The table lists the defect formation energy and maximum shift of a host atom of 12 point defects in crystals that contain mercury, calculated with r2SCAN in the unnamed plane-wave code.

```
crystal        crystal structure                                                     defect  defect formation energy (eV)  max. shift of a host atom (Å)
Ti2HgC2                     P4mm                         C-on-Hg antisite, cell of 40 atoms                         2.715                           0.40
Cd3Hg2S5                     R3m           S-on-Hg antisite (site 2 of 2), cell of 30 atoms                         2.311                           0.56
ZnHg3Te2Se2                   Cm                        Te-on-Zn antisite, cell of 32 atoms                         2.251                           0.67
HgP4                      P2_1/c                         P-on-Hg antisite, cell of 40 atoms                         1.828                           0.69
CdHgS2                       R3m        S vacancy (next to 1 Cd and 3 Hg), cell of 27 atoms                         1.807                           0.68
AgHgAsS3                      Cc  S vacancy (next to 2 Ag, 1 As and 1 Hg), cell of 35 atoms                         1.784                           1.16
Cd5HgSe5S                     R3                           H interstitial, cell of 25 atoms                         1.590                           0.59
ZnCd2Hg3Te3S3                 Cm                          Ar interstitial, cell of 37 atoms                         1.540                           1.12
Zn3Hg3Te2Se3S               P31m                               Se vacancy, cell of 35 atoms                         1.442                           2.19
Cd5HgSeS5                   P31m                           H interstitial, cell of 37 atoms                         1.402                           0.51
MgHgS2                     P-4m2                          Mg interstitial, cell of 33 atoms                         0.314                           0.67
ZnCd2Hg2S5                    Cm          Cd-on-Hg antisite (site 1 of 2), cell of 50 atoms                        -1.200                           0.03
```

The maximum shift of a host atom is largest for the Se vacancy in Zn3Hg3Te2Se3S, with 2.19 Å, and smallest for the Cd-on-Hg antisite in ZnCd2Hg2S5, with 0.03 Å. In these crystals, the defect formation energy and the maximum shift of a host atom do not appear to be related in any clear way. A mean maximum shift of a host atom of 1.33 Å applies to the 3 crystals that contain tellurium, while the rest average 0.59 Å.